**Crystals that contain strontium: band gap and formation energy**

Here we have 8 crystals that contain strontium, and the table gives their band gap and formation energy as we calculate them with PBE in SIESTA.

| crystal | structure | band gap (eV) | formation energy (eV/atom) |
|---|---|---|---|
| Sr2CaMoO6 | I4/m | 2.2 | -2.796 |
| SrAl2SnO6 | R32 | 0.6 | -2.477 |
| Sr2SO | P4/mmm | 2.2 | -2.384 |
| Ba3SrMn4O12 | P-3m1 | 0.6 | -2.371 |
| BaSr2Sn3O9 | Cmmm | 0.3 | -2.170 |
| Sr4Sb2O | I4/mmm | 1.1 | -1.703 |
| Sr4GeBr4 | P-43m | 0.2 | -1.604 |
| SrMg2 | cubic Laves | 0.0 | -0.151 |

Sr2SO and Ba3SrMn4O12 have almost the same formation energy, -2.384 eV/atom and -2.371 eV/atom, but their band gap differs clearly: 2.2 eV against 0.6 eV. The table shows a clear tendency. Crystals whose formation energy is higher mostly have a band gap that is smaller. One exception shows up with Sr4Sb2O and SrAl2SnO6: Sr4Sb2O has the higher formation energy (-1.703 eV/atom against -2.477 eV/atom), and still its band gap is larger, 1.1 eV against 0.6 eV.